**Computed distance to the site's neighbours and change in volume per atom for aluminium-doped crystals**

Let me start with what is in the table: 10 aluminium-doped crystals and their distance to the site's neighbours and change in volume per atom, each value from a MACE 0.3.16 calculation with MACE-MPA-0.

\begin{tabular}{lrrrr}
\hline
crystal & crystal structure & defect & mean distance to neighbours (Å) & change in volume (\%) \\
\hline
Sn3N4 & Fd-3m & Al-doped, cell of 28 atoms & 1.98 & -1.96 \\
SiGe2Sn3N8 & Pm & Al-doped, cell of 28 atoms & 1.87 & -2.54 \\
Si4SnC5 & Cm & Al-doped, cell of 50 atoms & 2.03 & -1.19 \\
Si5C & P-6m2 & Al-doped, cell of 36 atoms & 2.40 & 0.34 \\
Si2GeC & Pmn2\_1 & Al-doped, cell of 32 atoms & 1.98 & 0.29 \\
Ta3Nb2C5 & R-3m & Al-doped, cell of 40 atoms & 2.22 & -0.47 \\
Zn5CdO6 & P3m1 & Al-doped, cell of 36 atoms & 1.82 & -0.63 \\
Si5Ge & P3m1 & Al-doped, cell of 36 atoms & 2.45 & 0.56 \\
TaGe2 & P6\_222 & Al-doped, cell of 27 atoms & 2.78 & -0.18 \\
CaMgF4 & I4\_1md & Al-doped, cell of 24 atoms & 1.88 & -5.60 \\
\hline
\end{tabular}

If we look down the distance to the site's neighbours column, Al-doped TaGe2 has the largest distance to the site's neighbours, 2.78 Å, while Al-doped Zn5CdO6 has the smallest distance to the site's neighbours, 1.82 Å. As a rough rule in this table, a larger change in volume per atom goes along with a larger distance to the site's neighbours, with some exceptions. Take Al-doped Si5C and Al-doped TaGe2, though. The change in volume per atom of Al-doped Si5C is larger, 0.34 % to −0.18 %, but its distance to the site's neighbours, at 2.40 Å, is smaller than the 2.78 Å of Al-doped TaGe2.